Young's modulus and band gap for a set of crystals of space group F-43m

The table below gives the Young's modulus and band gap of 13 crystals of space group F-43m, calculated with LDA in SIESTA 5.4.2.

\begin{tabular}{lrr}
\hline
crystal & Young's modulus (GPa) & band gap (eV) \\
\hline
Mg4HfSiO8 & 201.99 & 4.378 \\
TiSiO4 & 72.96 & 4.160 \\
SnSiO4 & 50.32 & 2.779 \\
SiSn6O8 & 54.98 & 1.082 \\
Li2CuSb & 108.36 & 0.503 \\
HfMnIrGe & 192.62 & 0.146 \\
BaSnSO6 & 241.29 & 0.000 \\
LiAlPtSn & 58.20 & 0.000 \\
Li2AlPt & 113.53 & 0.000 \\
Li2CuSn & 104.05 & 0.000 \\
LiCdPtSn & 94.38 & 0.000 \\
Li2CuGe & 125.78 & 0.000 \\
Li2CuPb & 83.86 & 0.000 \\
\hline
\end{tabular}

I see no clear relation between the Young's modulus and the band gap in this table. In the series Li2CuGe 125.78 GPa, Li2CuSn 104.05 GPa, Li2CuPb 83.86 GPa, where only one element changes down a group of the periodic table, the Young's modulus falls at each step. At 241.29 GPa, the Young's modulus of BaSnSO6 is the highest in the table. That of SnSiO4, at 50.32 GPa, is the lowest.